The table lists maximum gap near the Fermi level, maximum shift of a host atom and outward shift of the neighbours for 6 point defects in crystals that contain indium. All values were calculated with LDA in VASP 6.6.1.

```
crystal     crystal structure                                                              defect  max. gap near the Fermi level (eV)  max. shift of a host atom (Å)  mean outward shift of neighbours (Å)
InP               zinc blende                                  P-on-In antisite, cell of 32 atoms                                0.36                            0.1                                 -0.11
In2AsP                   Pmm2  P vacancy, +1% biaxial strain in the (100) plane, cell of 31 atoms                                0.36                            0.3                                 -0.24
GaIn2AsP2                P3m1                                        Ga vacancy, cell of 23 atoms                                0.45                            0.4                                 -0.22
AlGa2In3N6               P31m                                 Ga-on-In antisite, cell of 36 atoms                                0.78                            0.2                                 -0.15
AlIn3O6                    R3                   Al-on-In antisite (site 1 of 3), cell of 40 atoms                                1.92                            0.2                                 -0.17
AlInO3                    R32                                 Al-on-In antisite, cell of 40 atoms                                2.66                            0.2                                 -0.17
```

The 3 crystals that contain phosphorus have a mean maximum gap near the Fermi level of 0.39 eV. The others have a mean maximum gap near the Fermi level of 1.79 eV. No clear trend connects maximum gap near the Fermi level with maximum shift of a host atom for these crystals.